The table lists the change in volume per atom and distance to the site's neighbours of 13 point defects in crystals that contain zinc, calculated with MACE-MPA-0 in MACE.

```
crystal      crystal structure                                           defect  change in volume (%)  mean distance to neighbours (Å)
ZnCu2GeSe4               I-42m                                           25% Pb                 10.63                           2.9034
HfZn2              cubic Laves                       In-doped, cell of 24 atoms                  2.33                           2.7031
MgZn7O8                   P3m1                       In-doped, cell of 48 atoms                  1.51                           2.1040
ZnCdO2                      Cm  25% Mn, +3% biaxial strain in the (10-10) plane                  1.19                           2.1221
Zn2Cd5S7                   R3m                                         4.76% As                  0.69                           2.5832
Mg2Zn3CdS6                P3m1                                          5.56% P                  0.53                           2.3301
Zn3Cd2Te2S3                R3m                                         16.7% In                  0.32                           2.7214
ZnCu2GeTe4               I-42m                       Au-doped, cell of 32 atoms                  0.12                           2.7396
Mg2ZnO3                  P-6m2                                           25% Cu                 -0.09                           2.0828
Zn8TeS7                   P3m1                                         4.17% Ga                 -0.14                           2.3424
Mg2Zn3O5                   R3m                       Al-doped, cell of 30 atoms                 -0.55                           1.8135
ZnTe               zinc blende                                         6.25% As                 -0.74                           2.4516
ZnSnSb2                  I-42d                       Al-doped, cell of 32 atoms                 -0.96                           2.7088
```

In this table, the change in volume per atom and the distance to the site's neighbours show no clear relation. ZnCu2GeSe4 with 25% Pb has the largest distance to the site's neighbours in the table, at 2.9034 Å, and Al-doped Mg2Zn3O5 the smallest, at 1.8135 Å.